# Results for crystals that contain tungsten: effective electron mass, effective hole mass and minimum direct gap

This entry records the effective electron mass, effective hole mass and minimum direct gap of 9 crystals that contain tungsten. The values came from r2SCAN+D3(BJ) calculations run in GPAW 26.7.0. The column for mean atomic mass came from the chemical formula alone, not from any calculation.

```
crystal    structure  electron mass (mₑ)  hole mass (mₑ)  mean atomic mass (u)  minimum direct gap (eV)
WAsBr         P6_3mc                0.51             2.1                   113                     1.16
WMoTeSe3        C2/m                0.57             1.1                   107                     1.23
WMoTeS3           Cm                0.56             1.0                    84                     1.38
WTeSe         P6_3mc                0.47             0.9                   130                     1.40
W3MoTe2S6         Pm                0.65             0.9                    91                     1.49
W4Se7S           R3m                0.54             0.8                   110                     1.59
WSeS           P-3m1                0.53             0.7                    98                     1.77
W3Se2S4           Cm                0.57             0.7                    93                     1.56
W3MoS8           R3m                0.66             0.7                    75                     1.86
```

The effective electron mass was largest for W3MoS8 (0.66 mₑ) and smallest for WTeSe (0.47 mₑ). In most cases, a crystal with a higher mean atomic mass showed a smaller effective electron mass. WMoTeSe3 and WMoTeS3 were one exception. Although WMoTeSe3 had the higher mean atomic mass (107 u, against 84 u for WMoTeS3), its effective electron mass of 0.57 mₑ was larger than the 0.56 mₑ of WMoTeS3. For the 4 crystals that contain molybdenum, the mean effective electron mass came to 0.61 mₑ. For the remaining crystals it came to 0.52 mₑ.